### Films that contain phosphorus and their surface energy and band gap

This table gives calculated surface energy and band gap for 8 films that contain phosphorus. All values come from PBE calculations that we run in VASP.

```
crystal            crystal structure    film  surface energy (J/m²)  band gap (eV)
Sr4In2PN(010)                   Amm2   9.8 Å                    0.5            0.0
Rb6AsP(11-20)                  P-6m2  15.3 Å                    0.2            0.0
AlB2AsP2(11-20)                 P3m1   5.2 Å                    1.0            0.0
K4ZnP2(11-20)                   R-3m   5.7 Å                    0.2            0.5
AlGa2In2P5(11-20)                R3m   6.0 Å                    0.7            0.6
In3SbP2(11-20)                  P3m1   8.7 Å                    0.4            0.9
Al2SbP(010)                       Cm   8.3 Å                    0.6            1.0
KLi2PS4(100)                   I-42m  13.0 Å                    0.2            2.5
```

The band gap does not follow the surface energy in any clear way here. Averaged over the 3 crystals that contain aluminium, the surface energy is 0.8 J/m². For the remaining crystals, the mean is 0.3 J/m².